### Calculated outward shift of the neighbours and maximum shift of a host atom for point defects in crystals that contain selenium

For 14 point defects in crystals that contain selenium, outward shift of the neighbours and maximum shift of a host atom were computed with PBE+D3(BJ), using GPAW, and are collected below.

```
crystal      crystal structure                                                                                     defect  mean outward shift of neighbours (Å)  max. shift of a host atom (Å)
Ga2In2TeSe3               P3m1                                                 Se vacancy (site 2 of 3), cell of 31 atoms                                   0.7                          0.756
NbSe2                 P6_3/mmc                                                               Se vacancy, cell of 23 atoms                                   0.2                          0.378
NbWSe4                   P-6m2                                                         Se-on-W antisite, cell of 24 atoms                                   0.1                          0.175
Ga4SeS3                   P3m1                                                 Ga vacancy (site 3 of 4), cell of 31 atoms                                   0.0                          0.882
WMo3Se5S3                 P3m1                                                  S vacancy (site 3 of 3), cell of 35 atoms                                   0.0                          0.091
Mo2SeS3                 Pmn2_1                                                  S vacancy (site 2 of 3), cell of 23 atoms                                   0.0                          0.050
TaMoSe2S2                P-6m2                                                        Mo-on-Ta antisite, cell of 24 atoms                                   0.0                          0.032
TiSnSeS3                  P3m1                                                               Se vacancy, cell of 23 atoms                                  -0.1                          0.608
Ga2TeSe                  P-6m2                                                        Ga-on-Se antisite, cell of 32 atoms                                  -0.1                          0.167
W2Se3S                   P-3m1                                                 Se vacancy (site 1 of 3), cell of 35 atoms                                  -0.1                          0.089
InSe                     P-6m2  In-on-Se antisite (site 1 of 2), −2% biaxial strain in the (0001) plane, cell of 32 atoms                                  -0.1                          0.127
Ga8Te4Se3S                P3m1                                           S-on-Te antisite (site 3 of 4), cell of 48 atoms                                  -0.1                          0.143
Ga3InSe4                  P3m1                                                 Se vacancy (site 4 of 4), cell of 31 atoms                                  -0.2                          0.179
Al8Se5S3                  P3m1                                                 Al vacancy (site 5 of 8), cell of 47 atoms                                  -0.7                          1.240
```

- No clear relation between outward shift of the neighbours and maximum shift of a host atom shows up in this table.
- Mean maximum shift of a host atom: 0.058 Å for the 3 crystals that contain molybdenum, 0.431 Å for all others.
- The Al vacancy in Al8Se5S3 has the largest maximum shift of a host atom of the set, 1.240 Å, while the smallest maximum shift of a host atom is that of the Mo-on-Ta antisite in TaMoSe2S2, 0.032 Å.